## Results for tellurium vacancies: maximum shift of a host atom and outward shift of the neighbours

The table lists the maximum shift of a host atom and outward shift of the neighbours of 9 tellurium vacancies, calculated with PBEsol in GPAW.

| crystal | crystal structure | defect | max. shift of a host atom (Å) | mean outward shift of neighbours (Å) |
|---|---|---|---|---|
| Cd4TeSeS2 | R3m | Te vacancy, cell of 31 atoms | 0.7 | -0.3 |
| Ge3Te2S | Cm | Te vacancy (site 2 of 2), cell of 23 atoms | 0.8 | -0.3 |
| K4SnTe4 | P-43m | Te vacancy, cell of 35 atoms | 0.3 | -0.2 |
| CdTe | wurtzite | Te vacancy, cell of 35 atoms | 0.9 | -0.2 |
| Bi4Te5Se | – | Te vacancy (site 1 of 3), sheet, cell of 19 atoms | 0.3 | -0.1 |
| BiSbTe2Se | – | Te vacancy (site 4 of 4), sheet, cell of 19 atoms | 0.2 | -0.1 |
| Mg3TeC | Pm-3m | Te vacancy, cell of 39 atoms | 0.0 | 0.0 |
| PdTe2 | Pa-3 | Te vacancy, cell of 23 atoms | 0.2 | 0.0 |
| TiRuTe | half-Heusler | Te vacancy, cell of 23 atoms | 0.0 | 0.0 |

Crystals with a larger maximum shift of a host atom tend to have a smaller outward shift of the neighbours, though not without exception. The tendency does not hold for the Te vacancy in CdTe and the Te vacancy in Cd4TeSeS2. Although the Te vacancy in CdTe has a larger maximum shift of a host atom (0.9 Å, compared with 0.7 Å), its outward shift of the neighbours is larger: -0.2 Å against -0.3 Å.